This memo covers 10 crystals of space group R-3m. Their volume per atom, density and band gap come from r2SCAN+D4 calculations run in the unnamed plane-wave code and are given in the table that follows. Do not count the mean atomic mass among the computed results. It is fixed by the formula.

```
crystal	volume per atom (Å³)	mean atomic mass (u)	density (g/cm³)	band gap (eV)
Li	20.9	6.9	0.55	0.000
NaAlO2	9.3	20.5	3.65	5.989
CdCl2	25.1	61.1	4.04	4.169
GaP	20.1	50.3	4.16	1.012
LaCuO2	18.0	58.6	5.42	2.745
AlCuO2	9.1	30.6	5.56	0.939
Sb2Se3	27.3	96.1	5.84	0.218
Bi2S3	26.4	102.8	6.47	1.065
AgBiS2	21.9	95.2	7.22	0.772
AgBiSe2	24.5	118.7	8.05	0.508
```

In most rows, a higher mean atomic mass is paired with a larger volume per atom. Treat this as a tendency, not a rule. LaCuO2 and Li go against this tendency. The mean atomic mass of LaCuO2 (58.6 u) is higher than that of Li (6.9 u), yet its volume per atom (18.0 Å³) is smaller than the volume per atom of Li (20.9 Å³). AgBiSe2 and Sb2Se3 are a further exception. The mean atomic mass is higher for AgBiSe2 (118.7 u) than for Sb2Se3 (96.1 u), but the volume per atom does not follow, since 24.5 Å³ for AgBiSe2 is smaller than 27.3 Å³ for Sb2Se3.